### Crystals that contain tin: reflectance at 589 nm and onset of strong absorption

The reflectance at 589 nm and onset of strong absorption below are computed values. We got them with r2SCAN (shifted to the G0W0@HSE06 gap) in VASP 6.6.1, for 7 crystals that contain tin.

| crystal | structure | reflectance at 589 nm (%) | onset of absorption above 10 per μm (eV) |
|---|---|---|---|
| HfSnPb2O6 | P4/mmm | 16 | 4.588 |
| GeSnO4 | I-4 | 5 | 6.692 |
| ZrSnPb2O6 | P4/mmm | 17 | 4.527 |
| Sr2ZrSnO6 | P4/mmm | 9 | 6.651 |
| ZrGe2SnO6 | P4/mmm | 22 | 3.448 |
| TiSnO3 | P4mm | 17 | 4.159 |
| Ti2SnPbO6 | I4mm | 17 | 3.935 |

For the onset of strong absorption, the two ends are GeSnO4 at 6.692 eV and ZrGe2SnO6 at 3.448 eV. Put the reflectance at 589 nm next to the onset of strong absorption. Mostly, when one goes up, the other goes down.